**Calculated surface energy, electron affinity and band gap, films with (110) faces**

The table lists surface energy, electron affinity and band gap for 10 films with (110) faces. We compute all values with PBE in Quantum ESPRESSO.

```
crystal         crystal structure    film  surface energy (J/m²)  electron affinity (eV)  band gap (eV)
HfSiTe4(110)               Cmc2_1   7.6 Å                    0.5                     4.3            0.4
ScAl2GaN4(110)               P4mm   8.6 Å                    0.9                     3.0            1.1
GeSnSe2(110)               Cmc2_1   8.3 Å                    0.2                     3.8            0.7
BeSiN2(110)                 I-42d   5.8 Å                    2.3                     3.3            3.0
MgTe(110)             zinc blende   9.2 Å                    0.3                     3.3            2.5
CaO(110)                rock salt   3.4 Å                    1.2                     1.5            2.3
PbTe(110)               rock salt   4.6 Å                    0.2                     3.6            1.2
AlN(110)              zinc blende  15.6 Å                    2.2                     2.9            2.7
KNaGeF6(110)                F-43m   5.9 Å                    0.3                     2.8            5.5
NaCl(110)               rock salt  10.1 Å                    0.3                     2.0            4.2
```

The table shows the electron affinity mostly running against the band gap: larger band gap, smaller electron affinity. Compare BeSiN2(110) with CaO(110): the band gap of BeSiN2(110) is larger (3.0 eV against 2.3 eV), and still its electron affinity is larger, at 3.3 eV against 1.5 eV. Among these crystals, 3 contain tellurium. Their electron affinity averages 3.7 eV, while the rest average 2.8 eV.